## Calculated lattice parameter a and formation energy for crystals of the Cu3Au type that contain copper

Below are 9 crystals of the Cu3Au type that contain copper. For each, the lattice parameter a and formation energy are given. The values come from optB88-vdW calculations in VASP 6.6.1.

```
crystal,a (Å),formation energy (eV/atom)
FeCu3,3.6409,0.23
TiCu3,3.7773,0.11
Hf3Cu,4.2553,0.07
Zr3Cu,4.3010,0.01
Sc3Cu,4.3064,0.01
Ti3Cu,3.9551,0.00
CuAu3,4.0479,-0.03
Al3Cu,3.9331,-0.04
Cu3Pt,3.7288,-0.14
```

There is no clear link between the formation energy and the lattice parameter a in these data. Sc3Cu has the largest lattice parameter a in the table, 4.3064 Å. FeCu3 has the smallest lattice parameter a, 3.6409 Å. The lattice parameter a is not monotonic in Ti3Cu 3.9551 Å, Zr3Cu 4.3010 Å, Hf3Cu 4.2553 Å, although only one element changes down the group.